Calculated change in volume per atom, distance to the site's neighbours and maximum gap near the Fermi level for point defects in crystals that contain gallium

The table lists the change in volume per atom, distance to the site's neighbours and maximum gap near the Fermi level of 17 point defects in crystals that contain gallium, calculated with PBEsol in the unnamed plane-wave code.

```json
[
  {"crystal": "Al3Ga3SbAs5", "crystal structure": "P3m1", "defect": "8.33% Si", "change in volume (%)": 0.026, "mean distance to neighbours (Å)": 2.5153, "max. gap near the Fermi level (eV)": 0.22},
  {"crystal": "AlGa4InAs6", "crystal structure": "Cm", "defect": "Ge-doped, cell of 36 atoms", "change in volume (%)": 0.127, "mean distance to neighbours (Å)": 2.4546, "max. gap near the Fermi level (eV)": 0.33},
  {"crystal": "Al2Ga2InAs5", "crystal structure": "R3m", "defect": "Ge-doped, cell of 40 atoms", "change in volume (%)": 0.106, "mean distance to neighbours (Å)": 2.4466, "max. gap near the Fermi level (eV)": 0.39},
  {"crystal": "GaInS3", "crystal structure": "R3c", "defect": "Pb-doped, cell of 40 atoms", "change in volume (%)": 3.245, "mean distance to neighbours (Å)": 2.7323, "max. gap near the Fermi level (eV)": 0.42},
  {"crystal": "Ga2InN3", "crystal structure": "Cm", "defect": "Cd-doped, cell of 24 atoms", "change in volume (%)": 0.009, "mean distance to neighbours (Å)": 2.1833, "max. gap near the Fermi level (eV)": 0.55},
  {"crystal": "Al3Ga2As5", "crystal structure": "R3m", "defect": "Si-doped, cell of 30 atoms", "change in volume (%)": 0.206, "mean distance to neighbours (Å)": 2.4084, "max. gap near the Fermi level (eV)": 0.56},
  {"crystal": "Ga5As4P", "crystal structure": "Imm2", "defect": "Si-doped, cell of 30 atoms", "change in volume (%)": -0.311, "mean distance to neighbours (Å)": 2.3778, "max. gap near the Fermi level (eV)": 0.62},
  {"crystal": "Al3Ga2Sb5", "crystal structure": "C2", "defect": "Si-doped, cell of 30 atoms", "change in volume (%)": 0.908, "mean distance to neighbours (Å)": 2.6286, "max. gap near the Fermi level (eV)": 0.70},
  {"crystal": "Al2GaAsP2", "crystal structure": "I-4m2", "defect": "10% Pb", "change in volume (%)": 2.615, "mean distance to neighbours (Å)": 2.7045, "max. gap near the Fermi level (eV)": 1.05},
  {"crystal": "AlGa4InP6", "crystal structure": "R3", "defect": "Si-doped, cell of 24 atoms", "change in volume (%)": -0.615, "mean distance to neighbours (Å)": 2.2696, "max. gap near the Fermi level (eV)": 1.16},
  {"crystal": "GaAlP2", "crystal structure": "P3m1", "defect": "Hg-doped, cell of 36 atoms", "change in volume (%)": 0.876, "mean distance to neighbours (Å)": 2.4979, "max. gap near the Fermi level (eV)": 1.26},
  {"crystal": "AlGa7P8", "crystal structure": "P-4m2", "defect": "6.25% C", "change in volume (%)": -3.201, "mean distance to neighbours (Å)": 2.0077, "max. gap near the Fermi level (eV)": 1.31},
  {"crystal": "ScGaN2", "crystal structure": "R-3m", "defect": "14.3% Ca", "change in volume (%)": 1.779, "mean distance to neighbours (Å)": 2.3124, "max. gap near the Fermi level (eV)": 1.57},
  {"crystal": "MgGa2GeN4", "crystal structure": "I-4", "defect": "Sc-doped, cell of 40 atoms", "change in volume (%)": 1.242, "mean distance to neighbours (Å)": 2.0465, "max. gap near the Fermi level (eV)": 2.01},
  {"crystal": "ScGaO3", "crystal structure": "R3c", "defect": "25% Sn", "change in volume (%)": 2.323, "mean distance to neighbours (Å)": 2.2115, "max. gap near the Fermi level (eV)": 2.42},
  {"crystal": "AlGa3O6", "crystal structure": "R3", "defect": "In-doped, cell of 40 atoms", "change in volume (%)": 2.905, "mean distance to neighbours (Å)": 2.1247, "max. gap near the Fermi level (eV)": 2.92},
  {"crystal": "AlGaO3", "crystal structure": "R3c", "defect": "Ge-doped, cell of 40 atoms", "change in volume (%)": 2.183, "mean distance to neighbours (Å)": 2.0259, "max. gap near the Fermi level (eV)": 3.24}
]
```

Across the table, the maximum gap near the Fermi level mostly decreased where the distance to the site's neighbours increased. Against this tendency, the distance to the site's neighbours of Hg-doped GaAlP2 (2.4979 Å) exceeded that of Cd-doped Ga2InN3 (2.1833 Å), while the maximum gap near the Fermi level of Hg-doped GaAlP2, at 1.26 eV, was larger than that of Cd-doped Ga2InN3, at 0.55 eV. The maximum gap near the Fermi level ranged from 0.22 eV for Al3Ga3SbAs5 with 8.33% Si to 3.24 eV for Ge-doped AlGaO3. For the 3 crystals that contain oxygen, the mean maximum gap near the Fermi level came to 2.86 eV. For the remaining crystals it came to 0.87 eV.